Films that contain aluminium: calculated mean nearest-neighbour distance and band gap

For 10 films that contain aluminium I computed mean nearest-neighbour distance and band gap at the PBE level in Quantum ESPRESSO. The table gives the values.

```
crystal             crystal structure                    film  mean nearest-neighbour distance (Å)  band gap (eV)
KAlBrF3(100)                        –  7 Å, Br at the surface                                1.999          4.431
Al2O3(11-20)                      R3m                   9.1 Å                                1.813          3.265
Y2Al2SO5(11-20)                     –  11 Å, S at the surface                                1.996          3.252
Al2Ga3As3P2(11-20)                R3m                   4.0 Å                                2.369          1.837
AlInCu2Se4(11-20)               P-3m1                   7.9 Å                                2.375          1.607
Al5SbAs3P(010)                   Imm2                   4.1 Å                                2.413          1.367
AlGa3Sb2As2(11-20)               P3m1                   8.4 Å                                2.515          1.057
HfAlN2F(11-20)                  P-6m2                  11.6 Å                                1.876          0.594
Al2Pt(110)               antifluorite                  12.6 Å                                2.537          0.000
AlRu2Ge2(001)                       –  7 Å, Ge at the surface                                2.585          0.000
```

As a rule, the mean nearest-neighbour distance is smaller where the band gap is larger, though not in every case. Al2Ga3As3P2(11-20) and HfAlN2F(11-20) are an exception. Al2Ga3As3P2(11-20) has the larger band gap (1.837 eV against 0.594 eV). Yet its mean nearest-neighbour distance is larger, at 2.369 Å against 1.876 Å.